# Calculated Debye temperature, elastic constant C13, Young's modulus and Poisson's ratio of crystals of four elements

For 7 crystals of four elements we ran SevenNet-l3i5 calculations in SevenNet. The table shows the resulting Debye temperature, elastic constant C13, Young's modulus and Poisson's ratio.

| crystal | structure | elastic Debye temperature (K) | C13 (GPa) | Young's modulus (GPa) | Poisson's ratio |
|---|---|---|---|---|---|
| Ge2SnTeSe2 | P-3m1 | 250.5 | 39 | 74.1 | 0.2575 |
| TiVPb2O6 | P4/mmm | 419.6 | 128 | 182.4 | 0.3138 |
| LuGaIn2O6 | R3 | 419.9 | 109 | 171.3 | 0.3257 |
| Mg4TeSeS2 | P3m1 | 276.9 | 29 | 46.7 | 0.3259 |
| MgGaInO4 | R3m | 469.6 | 102 | 148.3 | 0.3274 |
| ZnCu2GeSe4 | I-4 | 233.7 | 50 | 56.0 | 0.3418 |
| VInSi2O8 | I-4m2 | 556.9 | 121 | 165.8 | 0.3570 |

Crystals with a higher Young's modulus tend to have a higher elastic constant C13 as well, though not in every case. An example that breaks the pattern: Ge2SnTeSe2 (Young's modulus 74.1 GPa, elastic constant C13 39 GPa) and ZnCu2GeSe4 (Young's modulus 56.0 GPa, elastic constant C13 50 GPa). Although the Young's modulus of Ge2SnTeSe2 is higher, its elastic constant C13 is lower.